Calculated formation energy, density and mean nearest-neighbour distance: crystals of space group P-3m1 that contain bismuth

Calculated formation energy, density and mean nearest-neighbour distance are given here for 13 crystals of space group P-3m1 that contain bismuth. The method is PBEsol, and the program is SIESTA.

\begin{tabular}{lrrr}
\hline
crystal & formation energy (eV/atom) & density (g/cm³) & mean nearest-neighbour distance (Å) \\
\hline
SrMg2Bi2 & -0.635 & 5.809 & 3.04 \\
CaHg2Bi2 & -0.345 & 9.790 & 3.00 \\
Sr2NbBiTe6 & -0.601 & 5.752 & 2.98 \\
Mg2CdBi2 & -0.054 & 6.733 & 3.00 \\
Ga2InBi3 & 0.093 & 8.976 & 3.08 \\
CaPb2Bi2 & -0.239 & 8.207 & 3.26 \\
Au3Bi2PS6 & -0.049 & 8.653 & 2.67 \\
Cu3Bi2PS6 & -0.189 & 6.474 & 2.56 \\
BaMg2Bi2 & -0.669 & 5.960 & 3.08 \\
NiPdBi2 & -0.072 & 11.605 & 2.72 \\
CaMg2Bi2 & -0.575 & 5.643 & 3.00 \\
Na3Bi2PS6 & -0.718 & 4.451 & 2.77 \\
Ag3Bi2PS6 & -0.210 & 6.667 & 2.69 \\
\hline
\end{tabular}

The density and the formation energy tend to rise together in this table. One exception is CaHg2Bi2. Its density of 9.790 g/cm³ exceeds the 6.733 g/cm³ of Mg2CdBi2. Its formation energy, -0.345 eV/atom, is nevertheless lower than the -0.054 eV/atom of Mg2CdBi2. BaMg2Bi2 and CaMg2Bi2 form another exception. BaMg2Bi2 has the higher density of the two, at 5.960 g/cm³ against 5.643 g/cm³. Its formation energy, however, is lower than that of CaMg2Bi2, at -0.669 eV/atom against -0.575 eV/atom. The density is highest for NiPdBi2 (11.605 g/cm³). It is lowest for Na3Bi2PS6 (4.451 g/cm³). Split the table by whether the crystals contain magnesium. The 4 that do have a mean density of 6.036 g/cm³. The others have a mean of 7.842 g/cm³. The series Cu3Bi2PS6 6.474 g/cm³, Ag3Bi2PS6 6.667 g/cm³, Au3Bi2PS6 8.653 g/cm³ differs in one element only, taken from one group. Each step down raises the density.